# Crystals that contain nitrogen: volume per atom and elastic constant C44

We report here the volume per atom and elastic constant C44 of 8 crystals that contain nitrogen, as calculated at the PBE+rVV10L level in VASP. The column for mean atomic mass requires no calculation, since it is fixed by the formula of each crystal.

| crystal | volume per atom (Å³) | mean atomic mass (u) | C44 (GPa) |
|---|---|---|---|
| KMgScN2 (P-4m2) | 19.3 | 27 | 3.75 |
| AlBAsN (R3m) | 12.6 | 32 | 70.69 |
| InN (rock salt) | 12.9 | 64 | 116.25 |
| Ti3InN4 (Pm-3m) | 10.5 | 39 | 131.68 |
| GaN (zinc blende) | 11.7 | 42 | 147.10 |
| TiN (rock salt) | 9.5 | 31 | 164.03 |
| ScN (rock salt) | 11.4 | 29 | 166.13 |
| AlN (rock salt) | 8.4 | 20 | 305.78 |

Values of the elastic constant C44 range from 3.75 GPa for KMgScN2 to 305.78 GPa for AlN. Broadly speaking, the volume per atom and the elastic constant C44 move in opposite directions: where the former is larger, the latter is usually lower. This tendency is not without exceptions. InN has a larger volume per atom than AlBAsN (12.9 Å³ against 12.6 Å³), yet its elastic constant C44 is higher (116.25 GPa against 70.69 GPa).